We report the surface energy and mean nearest-neighbour distance of 11 films that contain fluorine. Every value results from a calculation with PET-MAD-S 1.6 in UPET.

```
crystal         crystal structure    film  surface energy (J/m²)  mean nearest-neighbour distance (Å)
Ba2CaF6(11-20)              P-3m1   4.2 Å                    0.4                                 2.37
Cd3Br4F2(100)              I4/mmm  11.9 Å                    0.2                                 2.41
CaF2(001)                    Pnma  10.4 Å                    0.7                                 2.27
PbClF(100)                 P4/nmm  10.2 Å                    0.4                                 2.59
PdF2(100)                P4_2/mnm   4.8 Å                    0.7                                 2.13
Sr2ClF3(11-20)                R3m   4.2 Å                    0.5                                 2.41
Cd2NF(11-20)                 R-3m   5.2 Å                    1.2                                 2.24
Cs2NF(100)                   Imm2   5.6 Å                   −1.2                                 2.51
PdPtF6(11-20)                 R-3  13.2 Å                    0.6                                 1.95
PbF2(111)                fluorite  13.8 Å                    0.3                                 2.46
MgCdF4(100)                  Cmmm   3.5 Å                    0.9                                 2.07
```

A larger mean nearest-neighbour distance mostly goes with a lower surface energy in this set. Cd2NF(11-20) and PdPtF6(11-20) illustrate a departure: the mean nearest-neighbour distance is 2.24 Å for Cd2NF(11-20) and 1.95 Å for PdPtF6(11-20), but the surface energy of Cd2NF(11-20) (1.2 J/m²) is higher than that of PdPtF6(11-20) (0.6 J/m²).

The trend also fails for PbClF(100) relative to Cd3Br4F2(100). For PbClF(100) we obtain a mean nearest-neighbour distance of 2.59 Å and a surface energy of 0.4 J/m², and for Cd3Br4F2(100) the values are 2.41 Å and 0.2 J/m². Thus PbClF(100) has the larger mean nearest-neighbour distance but the higher surface energy. The surface energy ranges from −1.2 J/m² for Cs2NF(100) to 1.2 J/m² for Cd2NF(11-20).